**Data brief: band gap and mean nearest-neighbour distance of crystals that contain scandium**

Calculations with PBEsol in VASP gave the band gap and mean nearest-neighbour distance of 10 crystals that contain scandium, which are listed in the table.

| crystal | band gap (eV) | mean nearest-neighbour distance (Å) |
|---|---|---|
| Sc2Zr2Al3 (P6/mmm) | 0.00 | 2.798 |
| Sc5ZrGaTe2 (Amm2) | 0.00 | 2.850 |
| ScAuSe2 (R-3m) | 0.44 | 2.462 |
| ScMn2 (P6_3/mmc) | 0.00 | 2.527 |
| BaSc2SnO6 (P4/mmm) | 0.00 | 2.180 |
| Sc2BN3 (P6_3mc) | 2.21 | 1.818 |
| Sc4Te3Se (C2/m) | 0.00 | 2.793 |
| Y2Sc3GaN6 (P3m1) | 0.20 | 2.261 |
| YScV2Si4S4 (I4mm) | 0.00 | 2.521 |
| Sc7Ti (P-6m2) | 0.00 | 3.098 |

The mean nearest-neighbour distance mostly fell as the band gap rose across the table. ScAuSe2 (band gap 0.44 eV, mean nearest-neighbour distance 2.462 Å) and BaSc2SnO6 (band gap 0.00 eV, mean nearest-neighbour distance 2.180 Å) did not fit: the crystal with the larger band gap had the larger mean nearest-neighbour distance. The largest mean nearest-neighbour distance in the table belonged to Sc7Ti (3.098 Å), the smallest to Sc2BN3 (1.818 Å).